# Crystals of space group Amm2: calculated band gaps

The following table gives band gaps for 9 crystals of space group Amm2. The values were obtained with G0W0@PBE, as implemented in VASP 6.6.1. The geometries were taken from an earlier relaxation with PBEsol. Unlike the other columns, the mean atomic mass requires no calculation beyond the formula.

```
crystal    band gap (eV)  mean atomic mass (u)
CaTiO3               4.0                  27.2
AlGa3P4              2.1                  45.0
Al4AsP3              2.0                  34.5
Ga4AsP3              1.9                  55.8
CaZn2CdO4            1.8                  43.4
Al3InAs4             1.7                  61.9
Ga4As3P              1.6                  66.8
HfTiPb2S6            1.4                  83.3
In4AsP3              0.8                  78.4
```

Crystals with a larger band gap mostly have a lower mean atomic mass. AlGa3P4 does not follow this tendency: its band gap is larger than that of Al4AsP3 (2.1 eV compared with 2.0 eV), yet its mean atomic mass is higher (45.0 u compared with 34.5 u).

The band gap decreases steadily down the group in the series Al4AsP3 2.0 eV, Ga4AsP3 1.9 eV, In4AsP3 0.8 eV. The band gap ranges from 0.8 eV for In4AsP3 to 4.0 eV for CaTiO3.